For 16 crystals that contain nickel, we calculated the densities of states near the Fermi level with TPSS in VASP, and the results are collected below. The crystal structures were relaxed beforehand with PBEsol. The column for mean atomic mass is derived from the formula alone and is not a calculated result.

```
crystal,structure,DOS within 0.2 eV of the Fermi level (states/eV per atom),mean atomic mass (u)
ZnAl3Ni4,P4/mmm,0.472,47.64
Al3GaNi4,P4/mmm,0.414,48.18
CoNi5Si2Ge,Amm2,0.492,53.47
Ni2GeP,P-6m2,0.511,55.25
Fe2CoNi,Cmmm,0.857,57.33
MnCoNi6,Pmm2,1.106,58.25
Nb2NiIrSi2,R-3m,0.415,82.15
NiSbSe4,P2/m,0.468,82.72
NiRu3,Immm,1.087,90.48
GaNi3Ag3Bi,Pmm2,0.538,97.30
NiAg2Sn,Pmmn,0.398,98.29
NiSb2,Pnnm,0.409,100.74
MnNiPdPt,Pmmm,0.793,103.78
NiAg4PdSn2,Pm,0.426,104.25
MnFeNi3Ir3,P-4m2,1.008,107.94
NiPt,R-3m,1.152,126.89
```

There is no clear trend linking the mean atomic mass to the density of states near the Fermi level in this set.